Here we look at 8 crystals of space group Fm-3m that contain platinum. For each one, the formation energy and minimum optical phonon frequency were calculated with PBEsol, using the unnamed code.

| crystal | formation energy (eV/atom) | min. optical phonon at Γ (cm⁻¹) |
|---|---|---|
| InPt7 | -0.1850 | 80.36 |
| Cs2PtBr6 | -1.2207 | 40.97 |
| AgPt7 | -0.0038 | 90.36 |
| AuPt7 | 0.0299 | 82.78 |
| Al7Pt | -0.2452 | 77.52 |
| AlPt7 | -0.3461 | 49.29 |
| Pt7Sn | -0.1920 | 65.13 |
| CoPt7 | -0.0240 | 76.27 |

Of the crystals in the table, AgPt7 has the highest minimum optical phonon frequency, at 90.36 cm⁻¹, and Cs2PtBr6 has the lowest, at 40.97 cm⁻¹. In most cases, a crystal whose minimum optical phonon frequency is higher also has a higher formation energy. Compare InPt7 with CoPt7. Although InPt7 has the higher minimum optical phonon frequency of the two (80.36 cm⁻¹ and 76.27 cm⁻¹), its formation energy of -0.1850 eV/atom is lower than the -0.0240 eV/atom of CoPt7.